# Calculated values of maximum shift of a host atom, defect formation energy and outward shift of the neighbours for silicon vacancies

The table below lists the maximum shift of a host atom, defect formation energy and outward shift of the neighbours of 8 silicon vacancies. I calculated all values with SevenNet-0 in SevenNet 0.13.0.

```
crystal   crystal structure                                                               defect  max. shift of a host atom (Å)  defect formation energy (eV)  mean outward shift of neighbours (Å)
ZnSiO3                 C2/m                                         Si vacancy, cell of 29 atoms                           0.55                        11.713                                   0.2
SiC                   I-4m2  Si vacancy, +1% biaxial strain in the (001) plane, cell of 31 atoms                           0.17                         7.765                                   0.2
SiSnC2                 P3m1                           Si vacancy (site 1 of 3), cell of 35 atoms                           0.45                         7.188                                   0.4
MoSiC2               P6_3mc                                         Si vacancy, cell of 31 atoms                           0.35                         5.186                                   0.2
Mn3Si                 Fm-3m                                         Si vacancy, cell of 31 atoms                           0.03                         2.791                                   0.0
Si14GeSn              P-42m                           Si vacancy (site 5 of 5), cell of 31 atoms                           0.19                         2.303                                  -0.2
Si11C                    Cm                          Si vacancy (site 2 of 11), cell of 35 atoms                           0.31                         1.470                                  -0.1
CoSi                  P2_13                                         Si vacancy, cell of 31 atoms                           0.10                         0.282                                   0.0
```

On the whole, the outward shift of the neighbours is larger where the defect formation energy is higher, though not in every case. The Si vacancy in ZnSiO3 and the Si vacancy in SiSnC2 go against this: with 11.713 eV against 7.188 eV, the Si vacancy in ZnSiO3 has the higher defect formation energy, while its outward shift of the neighbours (0.2 Å) is smaller than that of the Si vacancy in SiSnC2 (0.4 Å). A further exception is the Si vacancy in Si14GeSn. Its defect formation energy is higher than that of the Si vacancy in CoSi (2.303 eV against 0.282 eV), yet its outward shift of the neighbours is smaller (-0.2 Å against 0.0 Å). The defect formation energy ranges from 0.282 eV for the Si vacancy in CoSi to 11.713 eV for the Si vacancy in ZnSiO3.

For these neutral defects, the energies refer to atoms exchanged with the pure elements.